**Crystals that contain copper: elastic constant C13 and shear modulus**

Listed here are 11 crystals that contain copper, each with its elastic constant C13 and shear modulus as calculated in the unnamed code at the PBEsol level.

```
crystal        structure  C13 (GPa)  shear modulus (GPa)
TiCuAgRu            P4mm        121                   63
Cu2AgAsSe4         I-42m         58                   20
LiTaCu2S4          P-42m          4                   15
Cu2Si              P-62m        101                   36
Ti2Al2Cu2PtRh      P-4m2        168                   47
NbAlCu2           P4/mmm        139                   63
AlCuRu2            I-4m2        214                   71
Cu2PbS2           I4/mmm         63                   27
NbCu2Pt           P4/mmm        169                   24
Ni3Cu3Sn2          P-6m2        120                   58
CuAg3             I4/mmm        114                   33
```

Of all the crystals in the table, AlCuRu2 has the highest shear modulus at 71 GPa, while LiTaCu2S4 has the lowest at 15 GPa. As a rule of thumb for this table, a higher shear modulus goes along with a higher elastic constant C13, though not in every case. One exception to this is Ni3Cu3Sn2, which has a higher shear modulus than NbCu2Pt (58 GPa against 24 GPa), yet its elastic constant C13 of 120 GPa is lower than the 169 GPa of NbCu2Pt. If we separate out the 3 crystals that contain aluminium, their mean shear modulus is 60 GPa, against 34 GPa for the remainder of the table.